We calculated the transverse speed of sound and mean nearest-neighbour distance of 12 crystals that contain tin with SevenNet-0. The runs were done in SevenNet 0.13.0. The table below collects the results.

```json
[
  {"crystal": "Cu5Au3Sn8", "structure": "P-3m1", "transverse speed of sound (km/s)": 1.284, "mean nearest-neighbour distance (Å)": 2.69},
  {"crystal": "Al4SnO8", "structure": "C2/m", "transverse speed of sound (km/s)": 4.290, "mean nearest-neighbour distance (Å)": 1.84},
  {"crystal": "Y2CoSn8", "structure": "P4/mmm", "transverse speed of sound (km/s)": 1.116, "mean nearest-neighbour distance (Å)": 2.99},
  {"crystal": "ZrGe2SnO8", "structure": "Cmmm", "transverse speed of sound (km/s)": 4.095, "mean nearest-neighbour distance (Å)": 1.95},
  {"crystal": "Hg2SnF6", "structure": "P-31m", "transverse speed of sound (km/s)": 1.176, "mean nearest-neighbour distance (Å)": 2.35},
  {"crystal": "Li2CdSnS4", "structure": "I-42m", "transverse speed of sound (km/s)": 2.132, "mean nearest-neighbour distance (Å)": 2.45},
  {"crystal": "SiGeSn2O8", "structure": "Pmmm", "transverse speed of sound (km/s)": 4.128, "mean nearest-neighbour distance (Å)": 1.92},
  {"crystal": "EuSnAsN", "structure": "P3m1", "transverse speed of sound (km/s)": 0.893, "mean nearest-neighbour distance (Å)": 2.42},
  {"crystal": "HfSnO4", "structure": "Cmmm", "transverse speed of sound (km/s)": 3.283, "mean nearest-neighbour distance (Å)": 2.09},
  {"crystal": "Sr2ZrSnO6", "structure": "P4mm", "transverse speed of sound (km/s)": 3.168, "mean nearest-neighbour distance (Å)": 2.21},
  {"crystal": "ZrSn3TeS7", "structure": "R3m", "transverse speed of sound (km/s)": 1.772, "mean nearest-neighbour distance (Å)": 2.61},
  {"crystal": "KTiSn2O6", "structure": "Amm2", "transverse speed of sound (km/s)": 2.002, "mean nearest-neighbour distance (Å)": 2.02}
]
```

We observe an inverse trend between the transverse speed of sound and the mean nearest-neighbour distance. Exceptions may occur. An exception appears for Cu5Au3Sn8 and EuSnAsN. Their transverse speeds of sound are 1.284 km/s and 0.893 km/s, so the transverse speed of sound of Cu5Au3Sn8 is higher. Their mean nearest-neighbour distances are 2.69 Å and 2.42 Å, so the mean nearest-neighbour distance of Cu5Au3Sn8 is larger. Y2CoSn8 has the largest mean nearest-neighbour distance in the table, at 2.99 Å. Al4SnO8 has the smallest, at 1.84 Å.